**Crystals that contain oxygen: calculated volume per atom and band gap**

For 10 crystals that contain oxygen we collect here the volume per atom and band gap, obtained from calculations with PBEsol in VASP 6.6.1.

| crystal | volume per atom (Å³) | band gap (eV) |
|---|---|---|
| TiGe2S2O4 (P1) | 17.640 | 2.3 |
| Na2TiWO6 (R3) | 11.237 | 2.1 |
| LaMgPO (R-3m) | 19.344 | 1.9 |
| HfSi2PbO8 (I-4m2) | 11.196 | 1.4 |
| CsYSn2O6 (I-42m) | 13.492 | 1.0 |
| CdBi2O6 (C2/m) | 14.945 | 0.0 |
| HfTa2NbO8 (Pmmm) | 11.898 | 0.0 |
| SnPbSO2 (I4mm) | 16.668 | 0.0 |
| Sr2GePbO6 (P4/mmm) | 13.212 | 0.0 |
| MoSnO4 (Pmn2_1) | 11.781 | 0.0 |

In this set, no crystal exceeds LaMgPO in volume per atom (19.344 Å³), and none falls below HfSi2PbO8 (11.196 Å³). Knowing the band gap of a crystal here tells us little about its volume per atom, since the two do not appear to be related in any clear way.